Table of volume per atom and density for crystals that contain nickel

Below are the volume per atom and density of 10 crystals that contain nickel. All values were calculated with PBEsol, using the unnamed code.

| crystal | structure | volume per atom (Å³) | density (g/cm³) |
|---|---|---|---|
| CoNi6Pt | Pmm2 | 11.08 | 11.355 |
| NiPd5C2 | C2 | 12.30 | 10.377 |
| CoNi3Sn4 | R3 | 15.60 | 9.448 |
| Ni2Cu3 | R-3m | 10.85 | 9.426 |
| MnNi2 | I4/mmm | 10.30 | 9.259 |
| Ni2PdPtSi2Ge2 | Pm | 13.95 | 9.229 |
| MnCo5Ni2 | I4/mmm | 10.52 | 9.214 |
| AlNi6Sb | Pmm2 | 11.68 | 8.905 |
| Ni3Si | P6_3/mmc | 10.39 | 8.159 |
| Ni2RuSi3 | P-4m2 | 13.20 | 6.346 |

Highest value of volume per atom: CoNi3Sn4, 15.60 Å³. Lowest value: MnNi2, 10.30 Å³. Between the volume per atom and the density there is no clear relation in this data. Density is the mean atomic mass divided by the volume per atom. With the mass in u and the volume in Å³, the quotient is multiplied by 1.6605 to obtain g/cm³.